Calculated values of minimum optical phonon frequency and elastic constant C12, crystals of space group R3 that contain oxygen

Values of minimum optical phonon frequency and elastic constant C12 were calculated for 12 crystals of space group R3 that contain oxygen using MACE-MPA-0+D3(BJ) in MACE and are tabulated here.

| crystal | min. optical phonon at Γ (cm⁻¹) | C12 (GPa) |
|---|---|---|
| LuGa3O6 | 132 | 164.63 |
| YAl3O6 | 162 | 155.49 |
| La2TiBiO6 | 59 | 122.74 |
| LaYScAlO6 | 119 | 133.22 |
| CsLiNb2O6 | 54 | 63.74 |
| MgZn5O6 | 97 | 120.00 |
| SnPbBi2O6 | 75 | 127.46 |
| Y2GaInO6 | 130 | 132.64 |
| Y3GaO6 | 144 | 139.57 |
| Cd2SiSnO6 | 108 | 139.10 |
| Cd2GeSnO6 | 67 | 143.82 |
| Sc2GaInO6 | 156 | 138.97 |

The largest and smallest values of minimum optical phonon frequency are found for YAl3O6 (162 cm⁻¹) and CsLiNb2O6 (54 cm⁻¹) respectively. Ranked by minimum optical phonon frequency, the crystals largely follow the same ranking in elastic constant C12, but the match is not exact. Compare Y2GaInO6 and Cd2GeSnO6: the minimum optical phonon frequency is 130 cm⁻¹ for Y2GaInO6 and 67 cm⁻¹ for Cd2GeSnO6, so Y2GaInO6 has the higher minimum optical phonon frequency. Its elastic constant C12 is nevertheless lower, at 132.64 GPa against 143.82 GPa. Averaged over the 4 crystals that contain gallium, the minimum optical phonon frequency is 140 cm⁻¹. For the rest of the table the mean is 93 cm⁻¹.